Electronic permittivity, minimum direct gap and lattice parameter a of crystals with the fluorite structure that contain fluorine from calculation

Here we gather the calculated electronic permittivity, minimum direct gap and lattice parameter a of 6 crystals with the fluorite structure that contain fluorine. Every value was obtained with LDA using VASP.

```json
[
  {"crystal": "PbF2", "electronic relative permittivity": 3.5, "minimum direct gap (eV)": 4.37, "a (Å)": 5.812},
  {"crystal": "SnF2", "electronic relative permittivity": 3.9, "minimum direct gap (eV)": 3.25, "a (Å)": 5.719},
  {"crystal": "SrF2", "electronic relative permittivity": 2.3, "minimum direct gap (eV)": 6.99, "a (Å)": 5.676},
  {"crystal": "GeF2", "electronic relative permittivity": 3.9, "minimum direct gap (eV)": 4.05, "a (Å)": 5.379},
  {"crystal": "CaF2", "electronic relative permittivity": 2.4, "minimum direct gap (eV)": 7.64, "a (Å)": 5.318},
  {"crystal": "MgF2", "electronic relative permittivity": 2.1, "minimum direct gap (eV)": 7.22, "a (Å)": 4.847}
]
```

The table suggests that the minimum direct gap runs against the lattice parameter a, so that a larger lattice parameter a generally goes along with a smaller minimum direct gap. A counterexample is provided by PbF2, whose lattice parameter a of 5.812 Å is larger than the 5.719 Å of SnF2, while its minimum direct gap (4.37 eV) is nevertheless larger than the 3.25 eV of SnF2. Of all the crystals in the table, PbF2 has the largest lattice parameter a, at 5.812 Å, whereas MgF2 has the smallest lattice parameter a, at 4.847 Å.